For this exercise I calculated the maximum atomic spin moment and band gap of 10 crystals of space group R3 with PBE, running GPAW 26.7.0, and collected the results in the table below. All calculations start from structures relaxed with another method, PBEsol. Unlike the other columns, the mean atomic mass needs no calculation beyond the formula.

| crystal | max. spin moment of an atom (μB) | mean atomic mass (u) | band gap (eV) |
|---|---|---|---|
| MnIn2CdCl6 | 4.3 | 60.97 | 1.82 |
| MnCdCu2Cl6 | 4.3 | 50.71 | 1.56 |
| MnCdAg2Cl6 | 4.3 | 59.58 | 1.46 |
| MnCdAu2Cl6 | 4.3 | 77.40 | 1.24 |
| ZrMn2SnO6 | 4.2 | 41.58 | 1.10 |
| LaScFeBiO6 | 3.9 | 54.47 | 0.88 |
| LaSc2RuO6 | 0.8 | 42.59 | 0.00 |
| Fe3RuPb4 | 2.4 | 137.18 | 0.00 |
| Ti2MnCoO6 | 3.6 | 30.56 | 0.00 |
| TiAl2GaO6 | 0.8 | 26.75 | 0.00 |

Take the series MnCdCu2Cl6 1.56 eV, MnCdAg2Cl6 1.46 eV, MnCdAu2Cl6 1.24 eV. One element goes down its group step by step, and each step lowers the band gap. As a rule, where the band gap is larger, the maximum atomic spin moment is larger too. These results do not show that every crystal here can be made, and a few exist only on paper.